Table of density and mean nearest-neighbour distance for crystals of space group Pmm2

Using GPAW and PBEsol, we calculated the density and mean nearest-neighbour distance for 21 crystals of space group Pmm2, and the table shows the results. The mean atomic mass is simply worked out from the formula, not calculated like the other properties.

| crystal | density (g/cm³) | mean atomic mass (u) | mean nearest-neighbour distance (Å) |
|---|---|---|---|
| Au3Pd3Sn2 | 14.0 | 143.45 | 2.82 |
| SiGe7 | 4.9 | 67.06 | 2.43 |
| TiNbAl2Co4 | 7.1 | 53.81 | 2.48 |
| Ru12WMo3 | 12.7 | 105.28 | 2.66 |
| Ni6MoSn | 9.9 | 70.85 | 2.50 |
| Ag5Bi3Sb4 | 9.5 | 137.78 | 2.98 |
| WMoN2 | 12.8 | 76.95 | 2.16 |
| Ti2Ta2Si3Ge | 8.4 | 76.81 | 2.56 |
| TaMoSnC | 9.6 | 101.91 | 2.19 |
| LaAuBiSb | 10.6 | 166.66 | 3.06 |
| In4Sb3P | 5.6 | 106.94 | 2.68 |
| YCuSO | 5.0 | 50.13 | 2.16 |
| Pb4TeSe2S | 8.2 | 143.30 | 2.98 |
| AlGaIn2As4 | 5.1 | 78.25 | 2.51 |
| ZnHgTeSe | 7.0 | 118.14 | 2.57 |
| ZrHfTi2Ge4 | 8.0 | 82.00 | 2.68 |
| MoGeSnC | 6.6 | 74.83 | 2.16 |
| MgCdSnO3 | 4.9 | 50.57 | 2.02 |
| BaSrTiSnO6 | 6.2 | 48.75 | 2.11 |
| BaSnTeS | 5.2 | 103.92 | 2.90 |
| ScNbGa2 | 6.5 | 69.33 | 2.82 |

No crystal in the table exceeds the mean nearest-neighbour distance of LaAuBiSb, at 3.06 Å, and none falls below that of MgCdSnO3, at 2.02 Å. Here mean nearest-neighbour distance and mean atomic mass go hand in hand. Where the mean nearest-neighbour distance is larger, the mean atomic mass is usually higher too. Not every crystal fits. ScNbGa2 has a mean nearest-neighbour distance of 2.82 Å and TaMoSnC one of 2.19 Å, so the mean nearest-neighbour distance of ScNbGa2 is larger. Yet the mean atomic mass of ScNbGa2 is lower: 69.33 u against 101.91 u. A similar mean nearest-neighbour distance does not guarantee a similar mean atomic mass. TaMoSnC and YCuSO are close in mean nearest-neighbour distance (2.19 Å and 2.16 Å) yet differ clearly in mean atomic mass (101.91 u and 50.13 u).